The following table gives calculated values for 6 crystals of space group P-4m2 that contain selenium: the band gaps, obtained with r2SCAN in the unnamed code. The crystal structures were relaxed beforehand with PBEsol. Of the listed quantities, the mean atomic mass is the one that does not depend on the calculations, since the formula determines it.

| crystal | band gap (eV) | mean atomic mass (u) |
|---|---|---|
| Zn2TeSe | 1.543 | 84.3 |
| Zn6SeS5 | 2.533 | 52.6 |
| Cd2TeSe | 1.010 | 107.8 |
| Ni2TeSe | 0.000 | 81.0 |
| MgZnSe2 | 2.464 | 61.9 |
| Zn2SeS | 2.234 | 60.4 |

As a tendency, a higher mean atomic mass goes with a smaller band gap. A few crystals may depart from it. Not every pair follows the tendency. Zn2TeSe has the higher mean atomic mass (84.3 u, compared with 81.0 u for Ni2TeSe), yet its band gap is larger (1.543 eV, compared with 0.000 eV). With 2.533 eV, the band gap of Zn6SeS5 is the largest in the table. The band gap of Ni2TeSe, 0.000 eV, is the smallest.